Here we give calculated distance to the site's neighbours and change in volume per atom for 12 point defects in crystals that contain palladium. All values come from MACE-MPA-0 runs in MACE 0.3.16.

| crystal | crystal structure | defect | mean distance to neighbours (Å) | change in volume (%) |
|---|---|---|---|---|
| Ni2Pd | CdI2 type | 25% Co | 2.5935 | -3.210 |
| Hf2Al3Pd | R-3m | Co-doped, cell of 24 atoms | 2.5196 | -1.449 |
| PdGe | Pnma | Si-doped, cell of 32 atoms | 2.6195 | -0.711 |
| PdPtS2 | Pmm2 | Cu-doped, cell of 32 atoms | 2.3250 | -0.352 |
| Na2PdC2 | P-3m1 | Mg-doped, −1.2% biaxial strain in the (0001) plane, cell of 30 atoms | 2.4161 | 0.138 |
| Co9Pd5 | P3m1 | 3.7% Fe | 2.6090 | 0.253 |
| FeCoPd2 | Pmmm | Mn-doped, cell of 32 atoms | 2.7235 | 0.414 |
| Cu3Pd | Cu3Au type | Ag-doped, cell of 32 atoms | 2.6610 | 0.610 |
| ThAl8Pd4 | I4/mmm | 25% Zn | 2.7271 | 1.008 |
| LiAl2AgPd4 | R-3m | 12.5% Cd | 2.9161 | 1.587 |
| In3Pd2 | P-3m1 | 11.1% Pb | 2.8698 | 2.067 |
| PdSe | P4_2/m | Sb-doped, cell of 32 atoms | 2.7750 | 2.317 |

Looking across the table, distance to the site's neighbours and change in volume per atom mostly move together, a larger distance to the site's neighbours usually meaning a larger change in volume per atom. Compare Ni2Pd with 25% Co and Cu-doped PdPtS2: Ni2Pd with 25% Co has the larger distance to the site's neighbours, 2.5935 Å against 2.3250 Å, yet its change in volume per atom of -3.210 % is smaller than the -0.352 % found for Cu-doped PdPtS2. Another exception is Si-doped PdGe. Compared with Mg-doped Na2PdC2, it has a larger distance to the site's neighbours, 2.6195 Å against 2.4161 Å, yet a change in volume per atom that is smaller, -0.711 % against 0.138 %. The largest change in volume per atom in the table belongs to Sb-doped PdSe (2.317 %), the smallest to Ni2Pd with 25% Co (-3.210 %). With almost equal distances to the site's neighbours, 2.5935 Å for Ni2Pd with 25% Co and 2.6090 Å for Co9Pd5 with 3.7% Fe, the two still differ clearly in change in volume per atom: -3.210 % against 0.253 %.